Here are 7 crystals of four elements. We calculated their minimum direct gaps with r2SCAN, using the unnamed code. Before these runs, the structures had already been relaxed, using LDA. The mean atomic mass isn't a calculated result. It follows straight from the formula.

```
crystal      structure  minimum direct gap (eV)  mean atomic mass (u)
MgSnTeS            R3m                    1.192                 75.67
Be2Cd2HgTe5        R3m                    1.066                108.14
Mg2ZnCdO4         P3m1                    1.495                 36.30
Ga2In3As2P3       Imm2                    1.020                 72.67
Ga2In2N3F3          R3                    1.218                 46.81
Cd3Hg2Te3S2         Cm                    0.286                118.53
Y2ScGaN4          R-3m                    1.764                 43.56
```

For the minimum direct gap, the two ends are Y2ScGaN4 at 1.764 eV and Cd3Hg2Te3S2 at 0.286 eV. Put the minimum direct gap next to the mean atomic mass. Mostly, when one goes up, the other goes down.

Here's an exception. The minimum direct gap of MgSnTeS, 1.192 eV, is larger than the 1.020 eV of Ga2In3As2P3. Even so, the mean atomic mass of MgSnTeS is higher: 75.67 u, where Ga2In3As2P3 has 72.67 u. Now group them. Crystals that contain tellurium: 3 of them, mean minimum direct gap 0.848 eV. All the others: mean minimum direct gap 1.374 eV.